**Data set of crystals of space group Cm with volume per atom and formation energy**

In this table, 10 crystals of space group Cm appear with their volume per atom and formation energy. None of the numbers were measured. All were calculated with PBE+U in VASP 6.6.1.

| crystal | volume per atom (Å³) | formation energy (eV/atom) |
|---|---|---|
| NaMnSn3O8 | 13.75 | -2.027 |
| Li4Ti5Mn3O16 | 10.72 | -2.893 |
| Ta2FePb3O9 | 14.08 | -2.401 |
| K2Na6Ni5O10 | 14.32 | -1.322 |
| Zn4Co3NiO8 | 12.30 | -1.497 |
| CsK2Gd3F12 | 16.70 | -3.914 |
| Cr3Fe3O8 | 11.18 | -2.045 |
| Sr4Mg3MnF16 | 14.30 | -3.910 |
| Cr5AlFe6O16 | 11.03 | -2.137 |
| V2CuAgO4 | 12.54 | -1.807 |

As far as this table goes, formation energy does not follow volume per atom in any clear way. Similar volume per atom (14.32 Å³ for K2Na6Ni5O10, 14.30 Å³ for Sr4Mg3MnF16) goes here with a clearly different formation energy (-1.322 eV/atom and -3.910 eV/atom). The largest volume per atom in the table belongs to CsK2Gd3F12, at 16.70 Å³, and the smallest to Li4Ti5Mn3O16, at 10.72 Å³.